Here are change in volume per atom, distance to the site's neighbours and density of states near the Fermi level for 6 niobium-doped crystals. None of these are measured. They were calculated with HSEsol in the unnamed code.

\begin{tabular}{lrrrrr}
\hline
crystal & crystal structure & defect & change in volume (\%) & mean distance to neighbours (Å) & DOS within 0.4 eV of the Fermi level (states/eV per atom) \\
\hline
VRu & CsCl type & Nb-doped, cell of 32 atoms & 1.8 & 2.76 & 0.730 \\
TiIr3 & Cu3Au type & Nb-doped, cell of 32 atoms & 0.5 & 2.71 & 0.479 \\
TaPd3 & I4/mmm & Nb-doped, cell of 36 atoms & 0.0 & 2.76 & 0.278 \\
Ta15W & Pm-3m & Nb-doped, cell of 32 atoms & 0.0 & 2.86 & 1.018 \\
Zr5C3N2 & R-3m & Nb-doped, cell of 30 atoms & -1.0 & 2.26 & 0.206 \\
ZrB2 & P6/mmm & Nb-doped, cell of 24 atoms & -1.4 & 2.49 & 0.126 \\
\hline
\end{tabular}

The change in volume per atom ranges from −1.4 % for Nb-doped ZrB2 to 1.8 % for Nb-doped VRu. Crystals with a larger change in volume per atom mostly have a higher density of states near the Fermi level as well. The tendency does not hold for Nb-doped TiIr3 and Nb-doped Ta15W. The change in volume per atom is 0.5 % for Nb-doped TiIr3 and 0.0 % for Nb-doped Ta15W. The density of states near the Fermi level is 0.479 states/eV per atom for Nb-doped TiIr3 and 1.018 states/eV per atom for Nb-doped Ta15W, so lower for Nb-doped TiIr3.